# Crystals of two elements: minimum direct gaps

Minimum direct gaps of 14 crystals of two elements, from PBE0@PBE calculations in GPAW. Crystal structures relaxed with PBE before these calculations. Mean atomic mass: from the formula, not from the calculations.

```json
[
  {"crystal": "RuSi", "structure": "P2_13", "mean atomic mass (u)": 64.58, "minimum direct gap (eV)": 1.3},
  {"crystal": "WSe3", "structure": "P4/ncc", "mean atomic mass (u)": 105.19, "minimum direct gap (eV)": 1.5},
  {"crystal": "SiGe", "structure": "wurtzite", "mean atomic mass (u)": 50.36, "minimum direct gap (eV)": 1.6},
  {"crystal": "InP", "structure": "wurtzite", "mean atomic mass (u)": 72.90, "minimum direct gap (eV)": 1.8},
  {"crystal": "NaSi", "structure": "I4_1/acd", "mean atomic mass (u)": 25.54, "minimum direct gap (eV)": 2.0},
  {"crystal": "WO3", "structure": "P4/nmm", "mean atomic mass (u)": 57.96, "minimum direct gap (eV)": 2.8},
  {"crystal": "AlH3", "structure": "R-3c", "mean atomic mass (u)": 7.50, "minimum direct gap (eV)": 4.1},
  {"crystal": "BP", "structure": "wurtzite", "mean atomic mass (u)": 20.89, "minimum direct gap (eV)": 4.3},
  {"crystal": "Li2Te", "structure": "antifluorite", "mean atomic mass (u)": 47.16, "minimum direct gap (eV)": 4.6},
  {"crystal": "AlN", "structure": "zinc blende", "mean atomic mass (u)": 20.49, "minimum direct gap (eV)": 6.0},
  {"crystal": "SiO2", "structure": "Pna2_1", "mean atomic mass (u)": 20.03, "minimum direct gap (eV)": 8.2},
  {"crystal": "SiO2", "structure": "P3_221", "mean atomic mass (u)": 20.03, "minimum direct gap (eV)": 8.6},
  {"crystal": "NaF", "structure": "rock salt", "mean atomic mass (u)": 20.99, "minimum direct gap (eV)": 9.0},
  {"crystal": "MgF2", "structure": "Pbcn", "mean atomic mass (u)": 20.77, "minimum direct gap (eV)": 10.1}
]
```

Minimum direct gap ranges from 1.3 eV for RuSi to 10.1 eV for MgF2. Where minimum direct gap is larger, mean atomic mass is mostly lower. An exception is NaF: its minimum direct gap is larger than that of AlH3 (9.0 eV against 4.1 eV), yet its mean atomic mass is higher (20.99 u against 7.50 u).